Computed band gaps for crystals of space group R3m that contain oxygen

The band gaps of 13 crystals of space group R3m that contain oxygen were calculated with LDA in SIESTA, and the results are collected in the following table. All values refer to crystal structures that had been relaxed with PBEsol in an earlier step. No calculation is needed for the mean atomic mass, which follows from the composition given by the formula. Band gaps calculated with LDA are usually smaller than measured ones.

| crystal | mean atomic mass (u) | band gap (eV) |
|---|---|---|
| MgAl2O4 | 20.32 | 4.5 |
| MgSc2O4 | 25.46 | 2.8 |
| Sc2ZnO4 | 31.33 | 2.7 |
| Zr2HfTiO8 | 44.73 | 2.0 |
| Ga2O3 | 37.49 | 1.9 |
| K2TaNbO6 | 44.80 | 1.8 |
| InGaZnO4 | 44.85 | 1.3 |
| In2O3 | 55.53 | 0.5 |
| NbInO3 | 51.14 | 0.3 |
| HfFeNO | 66.09 | 0.0 |
| HfSnNO | 81.80 | 0.0 |
| HfCrNO | 65.12 | 0.0 |
| Sc2CuO4 | 31.06 | 0.0 |

Band gap and mean atomic mass are negatively correlated in this set: crystals whose band gap is larger mostly have a lower mean atomic mass. InGaZnO4 and Sc2CuO4 run counter to this tendency. With 1.3 eV, InGaZnO4 has a larger band gap than Sc2CuO4 with 0.0 eV, but a higher mean atomic mass: 44.85 u compared with 31.06 u.